## Calculated band gaps for crystals of space group P3m1 that contain phosphorus

This table gives the band gaps of 6 crystals of space group P3m1 that contain phosphorus. The values are results of calculations with PBE in Quantum ESPRESSO 7.5. A prior relaxation with PBEsol provided the crystal structures. Unlike the other columns, the mean atomic mass requires no calculation. The formula determines it.

| crystal | mean atomic mass (u) | band gap (eV) |
|---|---|---|
| Al2In4Sb3P3 | 81.0 | 0.0 |
| Ga3SbAsP | 72.8 | 0.0 |
| In3SbAsP | 95.4 | 0.0 |
| Al3SbAsP | 51.4 | 0.5 |
| GaInP2 | 61.6 | 0.7 |
| Al2GaAs2P | 50.8 | 1.3 |

Compare Al3SbAsP and Al2GaAs2P. Their mean atomic mass is nearly the same, 51.4 u and 50.8 u. Their band gap, however, differs clearly: 0.5 eV and 1.3 eV. On the whole, the band gap is smaller where the mean atomic mass is higher. This is a tendency, not a law. GaInP2 is an exception. Its mean atomic mass is higher than that of Al3SbAsP (61.6 u against 51.4 u). Yet its band gap, 0.7 eV, is larger than that of Al3SbAsP, 0.5 eV. On average, the band gap is 0.7 eV for the 3 crystals that contain gallium, and 0.2 eV for the rest.